# Maximum gap near the Fermi level and defect formation energy: results for point defects in crystals that contain arsenic

Here are the calculated maximum gap near the Fermi level and defect formation energy of 9 point defects in crystals that contain arsenic. Method: PBE, run in Quantum ESPRESSO.

| crystal | crystal structure | defect | max. gap near the Fermi level (eV) | defect formation energy (eV) |
|---|---|---|---|---|
| Al6GaAs6P | Imm2 | Al vacancy (site 3 of 6), cell of 27 atoms | 0.893 | 3.776 |
| AlGa5As3P3 | Pm | As vacancy (site 2 of 3), cell of 23 atoms | 0.285 | 3.136 |
| AlIn2As3 | I-4m2 | As vacancy (next to 2 Al and 2 In), cell of 29 atoms | 0.592 | 2.952 |
| Tl2SnAs2S6 | P-3 | S-on-Tl antisite, cell of 33 atoms | 0.300 | 1.942 |
| MgSiAs2 | I-42d | H interstitial, cell of 33 atoms | 1.202 | 1.684 |
| Al3In3As5P | Pmm2 | As-on-In antisite (site 2 of 3), cell of 24 atoms | 0.346 | 1.570 |
| Mn2AsPS6 | – | Mn vacancy, sheet, cell of 29 atoms | 0.257 | 1.114 |
| CdHgAsI | R3m | I-on-Hg antisite, cell of 28 atoms | 0.208 | -0.257 |
| GaAl3As4 | Pm | O interstitial, cell of 33 atoms | 1.109 | -1.459 |

Sorted by maximum gap near the Fermi level, the crystals show no clear pattern in defect formation energy. Across the table, the defect formation energy ranges from -1.459 eV for the O interstitial in GaAl3As4 to 3.776 eV for the Al vacancy in Al6GaAs6P.

The defects are neutral. Their energies are for atoms exchanged with the pure elements.